Computed Young's modulus, elastic constant C11, volume per atom and elastic constant C12, crystals of three elements

The following table holds calculated Young's modulus, elastic constant C11, volume per atom and elastic constant C12 for 14 crystals of three elements. We run all calculations with PBE in the unnamed code.

| crystal | structure | Young's modulus (GPa) | C11 (GPa) | volume per atom (Å³) | C12 (GPa) |
|---|---|---|---|---|---|
| GaAlSb2 | R3m | 72.2 | 90.4 | 30.08 | 28 |
| SiGe5N8 | I-4 | 269.3 | 273.6 | 11.30 | 151 |
| RbNiCl3 | P6_3/mmc | 12.2 | 27.1 | 26.18 | 10 |
| KBiTe2 | R-3m | 35.9 | 47.9 | 38.04 | 13 |
| Zr3Si3N8 | P-6 | 102.9 | 194.3 | 13.86 | 135 |
| Zr6CN3 | R3 | 272.2 | 332.6 | 14.75 | 130 |
| SiGeO4 | P-42_1m | 384.4 | 317.7 | 8.87 | 150 |
| AlBP2 | P3m1 | 173.5 | 192.5 | 16.14 | 45 |
| Co6MoSi6 | P6/mmm | 341.0 | 386.4 | 11.64 | 114 |
| SnSeS | R3m | 53.5 | 67.2 | 26.30 | 20 |
| Sc3InC | Pm-3m | 193.1 | 212.2 | 18.88 | 41 |
| MnNiO3 | R-3 | 252.4 | 343.6 | 9.45 | 131 |
| TaWC2 | P4/mmm | 510.4 | 598.2 | 10.84 | 270 |
| Sc3GaN4 | I4/mmm | 329.2 | 342.4 | 11.14 | 112 |

As a rule, where the elastic constant C12 is higher, the volume per atom is smaller. The tendency does not hold for SiGe5N8 and MnNiO3. With 151 GPa against 131 GPa, SiGe5N8 has the higher elastic constant C12, yet its volume per atom (11.30 Å³) is larger than that of MnNiO3 (9.45 Å³). The tendency also fails for Zr3Si3N8 and Sc3GaN4. Zr3Si3N8 reaches a higher elastic constant C12 than Sc3GaN4, 135 GPa against 112 GPa, and still ends up with a larger volume per atom: 13.86 Å³ compared with 11.14 Å³. The table places TaWC2 at one end of the elastic constant C12 range, with 270 GPa, and RbNiCl3 at the other, with 10 GPa.